Crystals of space group Cm that contain sulfur: formation energies

The table gives formation energies of 15 crystals of space group Cm that contain sulfur. These are calculated values, obtained with LDA in GPAW. Mean atomic mass comes from the chemical formula, not from the calculations.

```
crystal        formation energy (eV/atom)  mean atomic mass (u)
Bi3SbTe4S2                         −0.249                   132
Mg2ZnSeS2                          −1.206                    43
Ga4Se3S                            −0.590                    68
Zn5CdSe3S3                         −0.730                    64
Cd6Te3SeS2                         −0.477                   100
Cd4Se3S                            −0.574                    90
Ge2Pb2Te3SeS2                      −0.158                   109
BiSb3Te4S2                         −0.198                   115
Ge2Sb2Se3S2                        −0.251                    77
Ge2Pb2Te3Se2S                      −0.160                   113
ZnCd2SeS2                          −0.691                    72
WMoSe3S                            −0.775                    91
ZnPb2SeS2                          −0.564                   104
Cd6TeSe2S3                         −0.562                    88
ZnSn2SeS2                          −0.549                    74
```

Ge2Pb2Te3SeS2 has the highest formation energy in the table, at −0.158 eV/atom. Mg2ZnSeS2 has the lowest, at −1.206 eV/atom. Sorting by formation energy roughly sorts by mean atomic mass too. A higher formation energy mostly means a higher mean atomic mass.

Ge2Sb2Se3S2 and ZnPb2SeS2 do not fit. With −0.251 eV/atom against −0.564 eV/atom, Ge2Sb2Se3S2 has the higher formation energy. Its mean atomic mass, 77 u, is nonetheless lower than that of ZnPb2SeS2, 104 u. Compare Bi3SbTe4S2 and Ge2Sb2Se3S2. Formation energy: −0.249 eV/atom and −0.251 eV/atom, almost equal. Mean atomic mass: 132 u and 77 u, clearly apart.